Sheets that contain indium: mean nearest-neighbour distance and minimum direct gap

The table lists the mean nearest-neighbour distance and minimum direct gap of 12 sheets that contain indium, all calculated with PBEsol in Quantum ESPRESSO 7.5.

| crystal | mean nearest-neighbour distance (Å) | minimum direct gap (eV) |
|---|---|---|
| InSbTe2S | 2.8326 | 0.9 |
| In2Cd2O5 | 2.2259 | 0.9 |
| InBiTeSe2 | 2.8310 | 1.1 |
| InSbS3 | 2.6283 | 1.4 |
| In2TeSe | 2.7312 | 1.5 |
| GaIn3Te4 | 2.7173 | 1.5 |
| AlInO3 | 1.9647 | 1.6 |
| InTe | 2.8119 | 1.7 |
| GaIn3Se4 | 2.5669 | 1.7 |
| In2IBr | 3.0116 | 1.8 |
| In2SeS | 2.5771 | 1.8 |
| GaIn3S4 | 2.4399 | 2.0 |

For these crystals, knowing the mean nearest-neighbour distance says little about the minimum direct gap. Consider InBiTeSe2 and InTe: the mean nearest-neighbour distances are nearly equal, 2.8310 Å and 2.8119 Å, but the minimum direct gaps are 1.1 eV and 1.7 eV. On average, the minimum direct gap is 1.7 eV for the 3 crystals that contain gallium and 1.4 eV for the rest.